Computed shear modulus, longitudinal speed of sound and formation energy for a set of crystals of space group R3

For 18 crystals of space group R3 we collect here the shear modulus, longitudinal speed of sound and formation energy, obtained from calculations with PET-OMAD-S in UPET.

```
crystal        shear modulus (GPa)  longitudinal speed of sound (km/s)  formation energy (eV/atom)
Ge3Sn3N8                      51.9                               5.627                      0.0887
CuAuSn2                       25.6                               3.435                     -0.1321
AlGa7As6N2                    46.3                               4.901                     -0.1962
Ga7Sb3As4                     34.1                               4.298                     -0.2176
RuMo3Ge4                      97.6                               5.820                     -0.2240
Ga7Sb3AsP3                    36.1                               4.639                     -0.2405
Nb3V3GaGe                     56.3                               5.399                     -0.2434
Ru4Si3Pb                      76.0                               5.294                     -0.2648
Pd4Se5S3                      18.4                               4.144                     -0.2889
Pd4TeSe7                      20.5                               3.890                     -0.2944
Ru4Si3Sn                      86.5                               5.840                     -0.4770
Sr3Ga3Si2GeH3                 36.5                               4.662                     -0.4919
Cd6TeSe5                      13.9                               3.430                     -0.5277
BaSr2Al3Ge3H3                 36.1                               4.721                     -0.5458
Ru4Si3Ge                      86.1                               5.863                     -0.6069
Al2Ga3InN6                    94.9                               7.415                     -0.7861
ScAlGaInSe6                   23.1                               4.339                     -0.8054
Mg2ZrTiS6                     30.6                               6.004                     -1.4250
```

Crystals with a higher shear modulus mostly show a higher longitudinal speed of sound too, even if a few do not follow this pattern. A counterexample is provided by Ru4Si3Pb and Mg2ZrTiS6. With a shear modulus of 76.0 GPa, Ru4Si3Pb lies above Mg2ZrTiS6 at 30.6 GPa, but its longitudinal speed of sound, at 5.294 km/s, is lower than the 6.004 km/s found for Mg2ZrTiS6.